Point defects in crystals that contain silicon: outward shift of the neighbours and maximum shift of a host atom

I ran LDA calculations in the unnamed code on 19 point defects in crystals that contain silicon, and the table below collects their outward shift of the neighbours and maximum shift of a host atom.

```
crystal      crystal structure                                             defect  mean outward shift of neighbours (Å)  max. shift of a host atom (Å)
Si11Sn                      R3                       Sn vacancy, cell of 47 atoms                                -0.459                          0.476
SiGe9                      R3m         Ge vacancy (site 5 of 9), cell of 29 atoms                                -0.382                          0.502
Si3Ge4Sn                  P3m1         Si vacancy (site 3 of 3), cell of 31 atoms                                -0.256                          0.523
Si3Ge3Sn2C2                R3m  Ge-on-Sn antisite (4-fold site), cell of 30 atoms                                -0.163                          0.163
SiSn2C                     R3m                       Si vacancy, cell of 27 atoms                                -0.105                          0.472
NiPdSi                   P-62m                Ni-on-Pd antisite, cell of 27 atoms                                -0.052                          0.112
Hf3Ni2Si3                 Cmcm        Hf vacancy (16-fold site), cell of 47 atoms                                -0.021                          0.139
Co4NiSi10                 R-3m  Ni-on-Si antisite (site 1 of 5), cell of 45 atoms                                -0.010                          0.024
RuSi                     P2_13                Si-on-Ru antisite, cell of 32 atoms                                -0.002                          0.192
LaNiSi                  I4_1md                       La vacancy, cell of 29 atoms                                 0.005                          0.067
WMoSi4                    Cmmm                Si-on-Mo antisite, cell of 48 atoms                                 0.033                          0.046
YIr2Si2                 I4/mmm                Si-on-Ir antisite, cell of 25 atoms                                 0.058                          0.060
MgSiO3                     R-3                Si-on-Mg antisite, cell of 40 atoms                                 0.088                          0.193
Pd2Si                    P-62m  Pd-on-Si antisite (site 2 of 2), cell of 27 atoms                                 0.116                          0.281
Si2Pb3C                  I-4m2                Pb-on-Si antisite, cell of 30 atoms                                 0.211                          0.303
Si3GeSnC3                 P3m1         Si vacancy (site 1 of 3), cell of 31 atoms                                 0.224                          0.251
SiSn3C4                  P-43m                Sn-on-Si antisite, cell of 32 atoms                                 0.227                          0.227
Hf2SiSnO8                I-4m2         Hf vacancy (8-fold site), cell of 23 atoms                                 0.272                          0.402
Si4Ge3C                  P-43m                       Si vacancy, cell of 31 atoms                                 0.408                          0.408
```

Sorting by outward shift of the neighbours does not bring the maximum shift of a host atom into any recognisable order. I find the largest outward shift of the neighbours for the Si vacancy in Si4Ge3C (0.408 Å) and the smallest for the Sn vacancy in Si11Sn (-0.459 Å).